The table lists density of states near the Fermi level and work function for 8 films with (001) faces, calculated with LDA in GPAW. Geometry relaxation was done separately, with PBE.

```
crystal	crystal structure	film	DOS within 0.2 eV of the Fermi level (states/eV per atom)	work function (eV)
Hf2TiCN2(001)	I4/mmm	13.7 Å	0.29	2.83
Zr2HfN3(001)	I4/mmm	13.7 Å	0.33	2.57
PdSbTe(001)	P2_13	10.0 Å	0.43	4.87
WSi2(001)	I4/mmm	11.8 Å	0.53	4.63
InP(001)	rock salt	13.8 Å	0.60	4.89
W2MoSi6(001)	Immm	4.8 Å	0.89	5.21
Hf2Cd(001)	I4/mmm	13.7 Å	1.17	4.42
Pt(001)	fcc	7.9 Å	1.92	6.06
```

Crystals with a larger work function mostly have a higher density of states near the Fermi level as well. Against the tendency: work function 4.87 eV for PdSbTe(001) and 4.42 eV for Hf2Cd(001), density of states near the Fermi level 0.43 states/eV per atom and 1.17 states/eV per atom. The density of states near the Fermi level of PdSbTe(001) is thus lower despite its larger work function. The density of states near the Fermi level of Pt(001), 1.92 states/eV per atom, is the highest in the table. That of Hf2TiCN2(001), 0.29 states/eV per atom, is the lowest.